We calculated the volume per atom, density of states near the Fermi level, Fermi velocity and lattice parameter c for 7 crystals of space group P2/m, using optB86b-vdW in VASP 6.6.1, and collected the results in the table that follows.

```
crystal  volume per atom (Å³)  DOS within 0.2 eV of the Fermi level (states/eV per atom)  mean Fermi velocity (×10⁵ m/s)  c (Å)
FeCo2Pt                  12.3                                                        0.9                            2.90  4.461
FeCo2Pd                  12.1                                                        0.9                            2.98  4.447
TaNbMo2                  16.6                                                        0.7                            6.08  5.332
ZrTiSi2                  16.2                                                        0.5                            3.86  5.945
ZrTiGe2                  17.7                                                        0.5                            3.54  6.194
TaWMo2                   16.2                                                        0.4                            7.47  5.286
ZrTiC2                   12.0                                                        0.3                            4.64  5.485
```

If you sort by density of states near the Fermi level, the Fermi velocities tend to drop as you go, so a higher density of states near the Fermi level mostly goes with a lower Fermi velocity. Compare TaNbMo2 with ZrTiSi2. The density of states near the Fermi level is higher for TaNbMo2 (0.7 states/eV per atom against 0.5 states/eV per atom), but the Fermi velocity of TaNbMo2 is higher (6.08 ×10⁵ m/s against 3.86 ×10⁵ m/s). Of the crystals here, 3 contain zirconium. Their mean density of states near the Fermi level is 0.4 states/eV per atom, against 0.7 states/eV per atom for the others.